Here I report calculated ionisation energy, minimum direct gap and mean nearest-neighbour distance for 8 films with (110) faces. All values come from PBEsol calculations carried out in CP2K.

| crystal | crystal structure | film | ionisation energy (eV) | minimum direct gap (eV) | mean nearest-neighbour distance (Å) |
|---|---|---|---|---|---|
| TiSnS4(110) | Imma | 7.6 Å | 6.2 | 0.5 | 2.40 |
| LaVO4(110) | I4_1/amd | 7.9 Å | 7.1 | 2.9 | 1.84 |
| ZnO(110) | P4_2/mnm | 17.6 Å | 6.1 | 0.8 | 1.93 |
| InP(110) | zinc blende | 8.4 Å | 5.4 | 1.3 | 2.54 |
| YAsO4(110) | I4_1/amd | 7.5 Å | 7.6 | 3.2 | 1.82 |
| ZnMoO4(110) | P2/c | 7.2 Å | 8.1 | 2.5 | 1.82 |
| PbS(110) | rock salt | 4.2 Å | 4.7 | 1.9 | 2.73 |
| SrF2(110) | fluorite | 14.3 Å | 6.5 | 5.8 | 2.47 |

I observe a tendency for the mean nearest-neighbour distance to decrease as the ionisation energy increases, with some exceptions. An exception: SrF2(110) has a higher ionisation energy than ZnO(110) (6.5 eV against 6.1 eV), yet its mean nearest-neighbour distance of 2.47 Å is larger than the 1.93 Å of ZnO(110).